Table of formation energy, Debye temperature and Young's modulus for crystals that contain phosphorus

Calculations with PET-OMat-S in UPET provide the formation energy, Debye temperature and Young's modulus of 19 crystals that contain phosphorus, which are given in the table below.

| crystal | structure | formation energy (eV/atom) | elastic Debye temperature (K) | Young's modulus (GPa) |
|---|---|---|---|---|
| MnNiP2 | P-3m1 | -0.480 | 515.06 | 193.67 |
| Al4GaP5 | R3m | -0.588 | 511.62 | 120.19 |
| Y2PN | P4/mmm | -1.399 | 476.45 | 177.44 |
| Ga6P5N | P31m | -0.370 | 440.43 | 133.83 |
| NbWAs2P2 | Cm | -0.374 | 427.76 | 219.45 |
| Hf5P2CN2 | Cm | -1.226 | 407.53 | 258.69 |
| AlGa5As2P4 | Cm | -0.415 | 391.94 | 112.25 |
| Ga5As2P3 | R3m | -0.376 | 370.37 | 108.43 |
| Ta2NbP3 | P-3m1 | -0.472 | 366.60 | 190.81 |
| Al5Sb3AsP | Cm | -0.278 | 327.92 | 83.21 |
| LiPSe2 | P4/mmm | -0.349 | 320.11 | 74.94 |
| GaInAsP | Pmm2 | -0.277 | 298.58 | 84.58 |
| Cu3PS3 | R3c | -0.143 | 282.31 | 54.27 |
| K2NaAlAsP | Ima2 | -0.567 | 275.67 | 36.90 |
| In4CdP4S | R3m | -0.307 | 275.26 | 71.88 |
| Ga4Sb3P | P-43m | -0.166 | 268.76 | 76.43 |
| In2SbP | P-4m2 | -0.126 | 228.35 | 61.02 |
| In3Bi2P | P3m1 | 0.017 | 161.28 | 40.86 |
| AgBiP2Se6 | P2_1 | -0.163 | 124.85 | 16.75 |

MnNiP2 shows the highest Debye temperature in the table (515.06 K), while the lowest belongs to AgBiP2Se6 (124.85 K). On the whole, the crystals with the higher Debye temperature are also those with the higher Young's modulus. Al4GaP5 and Hf5P2CN2 form an exception: with Debye temperature values of 511.62 K and 407.53 K, the Young's modulus of Al4GaP5 (120.19 GPa) is lower than that of Hf5P2CN2 (258.69 GPa). The 4 crystals that contain indium have a mean Debye temperature of 240.87 K, while the others have one of 367.16 K.